Table of maximum atomic spin moment and gap between filled and empty levels for point defects in crystals that contain fluorine

For 7 point defects in crystals that contain fluorine, the maximum atomic spin moment and gap between filled and empty levels were calculated with SCAN in VASP and are given in the table. Before these calculations, each structure was relaxed with r2SCAN.

| crystal | crystal structure | defect | max. spin moment of an atom (μB) | gap between filled and empty levels (eV) |
|---|---|---|---|---|
| LiAsF6 | R-3 | Si-doped, cell of 32 atoms | 0.154 | 0.000 |
| AlF3 | R-3c | Cd-doped, cell of 32 atoms | 0.188 | 0.000 |
| Y2PF3 | Cmmm | Si-doped, cell of 24 atoms | 0.223 | 0.971 |
| KIF4 | I4/mcm | S-doped, cell of 24 atoms | 0.448 | 2.318 |
| SrF2 | fluorite | In-doped, cell of 24 atoms | 0.487 | 0.696 |
| BaIF | P4/nmm | 25% S | 0.523 | 0.972 |
| CaMgF4 | I4_1md | Au-doped, cell of 24 atoms | 0.681 | 1.460 |

Crystals with a larger maximum atomic spin moment mostly have a larger gap between filled and empty levels as well. BaIF with 25% S and S-doped KIF4 do not fit. The maximum atomic spin moment is larger for BaIF with 25% S (0.523 μB against 0.448 μB), while the gap between filled and empty levels of BaIF with 25% S is smaller (0.972 eV against 2.318 eV).